We ran RPBE calculations in Quantum ESPRESSO for 10 crystals of space group P-43m. The table shows the resulting density and mean nearest-neighbour distance. The mean atomic mass is taken from the formula. It is not a result of the calculations.

```
crystal	density (g/cm³)	mean atomic mass (u)	mean nearest-neighbour distance (Å)
Ge3Sn4C	5.5	88.1	2.4703
Al4PN3	2.9	22.6	2.0138
Si4Ge3C	3.8	42.8	2.1748
Y2Mg3As4	3.4	61.2	2.7714
B4PN3	3.2	14.5	1.6743
Ta4Ge3C	9.1	119.2	2.2536
Ga4PN3	5.2	44.0	2.0714
CdPtPb	11.2	171.6	2.8984
Si5Ge3	3.4	44.8	2.4058
In4PN3	5.9	66.5	2.2728
```

The mean nearest-neighbour distance is largest for CdPtPb (2.8984 Å) and smallest for B4PN3 (1.6743 Å). Crystals with a higher mean atomic mass tend to have a larger mean nearest-neighbour distance as well. Compare Ta4Ge3C (mean atomic mass 119.2 u, mean nearest-neighbour distance 2.2536 Å) with Y2Mg3As4 (mean atomic mass 61.2 u, mean nearest-neighbour distance 2.7714 Å). Ta4Ge3C has the higher mean atomic mass, yet the smaller mean nearest-neighbour distance.

Volumes from RPBE are usually a little too large. So the densities are a little too low.